**Crystals that contain germanium: effective electron mass, minimum direct gap, mean nearest-neighbour distance and formation energy**

The table lists the effective electron mass, minimum direct gap, mean nearest-neighbour distance and formation energy of 10 crystals that contain germanium, all calculated with r2SCAN in VASP.

| crystal | electron mass (mₑ) | minimum direct gap (eV) | mean nearest-neighbour distance (Å) | formation energy (eV/atom) |
|---|---|---|---|---|
| ZrGe5Pb4 (I-4) | 0.4 | 0.4 | 2.7083 | 0.259 |
| Si5Ge3Sn2 (Cm) | 0.2 | 0.6 | 2.4250 | 0.071 |
| ScGe4Bi3Te10 (Pm) | 0.2 | 0.5 | 2.8383 | -0.279 |
| LiAgGeS3 (P2_1) | 0.4 | 2.2 | 2.2824 | -0.682 |
| Ag2GePbO4 (P-6m2) | 0.5 | 1.4 | 2.0797 | -0.689 |
| Si2GeSnO8 (Pm) | 0.4 | 3.2 | 1.8290 | -2.292 |
| HfSi2Ge4SnO16 (Cm) | 0.3 | 2.9 | 1.8617 | -2.297 |
| MgGeO3 (R32) | 0.3 | 3.9 | 1.9266 | -2.338 |
| MgZrCdGeO6 (R3) | 0.4 | 3.8 | 1.9685 | -2.525 |
| ZrGeO4 (I-4m2) | 0.6 | 4.0 | 1.9265 | -2.688 |

Minimum direct gap and formation energy roughly move against each other: where the minimum direct gap is larger, the formation energy is mostly lower. Take Si5Ge3Sn2 and ScGe4Bi3Te10: the minimum direct gap is larger for Si5Ge3Sn2 (0.6 eV against 0.5 eV), but the formation energy is higher (0.071 eV/atom against -0.279 eV/atom). Averaged over the 6 crystals that contain oxygen, the formation energy is -2.138 eV/atom, against -0.158 eV/atom for the rest. Looking at formation energy, the range runs from -2.688 eV/atom for ZrGeO4 up to 0.259 eV/atom for ZrGe5Pb4.